Calculated density of states near the Fermi level, energy above the bulk, mean nearest-neighbour distance and work function across single layers

For 7 single layers, the table reports density of states near the Fermi level, energy above the bulk, mean nearest-neighbour distance and work function. All entries come from r2SCAN+rVV10 calculations run in VASP.

```
crystal	DOS within 0.2 eV of the Fermi level (states/eV per atom)	energy above the bulk (J/m²)	mean nearest-neighbour distance (Å)	work function (eV)
ReSnS4	0.4	0.9	2.295	3.518
PtTe	0.5	0.7	2.599	4.772
TaMoS4	0.4	0.4	2.426	6.109
Ti2Te2C	0.8	0.4	2.379	4.634
CoPS3	0.5	0.3	2.115	4.744
FeBr2	0.8	0.2	2.605	5.251
YCl	1.7	0.2	2.768	4.672
```

Density of states near the Fermi level and energy above the bulk tend to move in opposite directions here: where the density of states near the Fermi level is higher, the energy above the bulk is usually lower. For PtTe (density of states near the Fermi level 0.5 states/eV per atom, energy above the bulk 0.7 J/m²) and TaMoS4 (density of states near the Fermi level 0.4 states/eV per atom, energy above the bulk 0.4 J/m²), the tendency fails: the higher density of states near the Fermi level belongs to PtTe, yet its energy above the bulk is higher.